Here we consider 9 crystals of space group P4/mmm that contain oxygen and report their band gap and lattice parameter a, which were calculated at the revTPSS level with VASP.

| crystal | band gap (eV) | a (Å) |
|---|---|---|
| KLaHf2O6 | 3.53 | 4.089 |
| Sr2ZrTiO6 | 1.90 | 4.064 |
| Ba2ZrTiO6 | 1.90 | 4.124 |
| Mg2TaAlO6 | 1.76 | 3.836 |
| Ca2ZrTiO6 | 1.75 | 4.024 |
| Ca2TaAlO6 | 1.60 | 3.894 |
| Ba2TaAlO6 | 0.85 | 4.015 |
| Mg2ZrTiO6 | 0.64 | 3.991 |
| SrAl2PbO6 | 0.00 | 3.793 |

On the whole, the band gap is larger where the lattice parameter a is larger, although the trend is not strict. An example of an exception is provided by Ba2TaAlO6 and Mg2TaAlO6. The lattice parameter a is larger for Ba2TaAlO6 (4.015 Å) than for Mg2TaAlO6 (3.836 Å), but the band gap is smaller for Ba2TaAlO6, at 0.85 eV against 1.76 eV. In the sequence Mg2ZrTiO6 3.991 Å, Ca2ZrTiO6 4.024 Å, Sr2ZrTiO6 4.064 Å, Ba2ZrTiO6 4.124 Å, where only one element changes down a group, each step brings an increase in lattice parameter a. The mean lattice parameter a is 3.885 Å among the 4 crystals that contain aluminium and 4.058 Å among the remaining ones.